## Results for crystals that contain aluminium: minimum direct gaps

Calculations with r2SCAN0 in VASP give the minimum direct gaps of 12 crystals that contain aluminium. The table collects the results. Each structure had first been relaxed with a different method, r2SCAN. One column differs in kind. The mean atomic mass follows from the formula and is not a calculated result.

```
crystal	mean atomic mass (u)	minimum direct gap (eV)
Al2In4SbAs5 (Cm)	84	1.3
Al2In4SbP5 (Cm)	66	1.8
Al4SbP3 (Amm2)	40	2.0
SrAl2As2 (P6_3/mmc)	58	2.3
AlIn2N3 (Imm2)	50	2.5
Al2Ru (Fddd)	52	2.5
Al2GaInP4 (P-4m2)	45	3.2
Sc4Al3N7 (R-3m)	26	3.7
VAlO4 (Cmcm)	24	5.7
AlN (P6_3/mmc)	20	5.8
LaLuScAlO6 (R3)	48	6.6
AlN (NiAs type)	20	7.8
```

The minimum direct gap reaches its maximum for AlN (NiAs type) and its minimum for Al2In4SbAs5. The two values are 7.8 eV and 1.3 eV. On the whole, the mean atomic mass is lower where the minimum direct gap is larger. This is a tendency, not a law. Not every pair follows this. LaLuScAlO6 has a minimum direct gap of 6.6 eV, and Sc4Al3N7 one of 3.7 eV. The mean atomic mass of LaLuScAlO6 is higher, however, at 48 u compared with 26 u.